# Calculated shear modulus, elastic constant C11, bulk modulus and Poisson's ratio of crystals that contain silver

The table below lists 7 crystals that contain silver with their shear modulus, elastic constant C11, bulk modulus and Poisson's ratio, all calculated with PET-OMat-S in UPET.

```
crystal    structure  shear modulus (GPa)  C11 (GPa)  bulk modulus (GPa)  Poisson's ratio
CuAgPtSn       F-43m                 14.0     121.37               121.1           0.4443
TiAlAgRu       I-4m2                 28.9     181.63               155.3           0.4124
CuAg3     Cu3Au type                 25.2     112.25                95.4           0.3787
Ni2AgTe4      spinel                 19.2      83.20                61.1           0.3576
ScInAg2      Heusler                 25.9      91.57                81.4           0.3564
TiCu2AgW        I4mm                 45.9     214.55               143.6           0.3556
AlAgTe2        I-42d                 16.2      57.16                42.2           0.3299
```

For the elastic constant C11, the range runs from 57.16 GPa for AlAgTe2 up to 214.55 GPa for TiCu2AgW. Broadly speaking, the crystals whose elastic constant C11 is higher are also the ones whose bulk modulus is higher. The trend does not hold for TiCu2AgW and TiAlAgRu. The elastic constant C11 is 214.55 GPa for TiCu2AgW and 181.63 GPa for TiAlAgRu, while the bulk modulus is 143.6 GPa for TiCu2AgW, which is lower than the 155.3 GPa of TiAlAgRu.

These results do not tell us which of the crystals can be made. Some of them exist only on paper.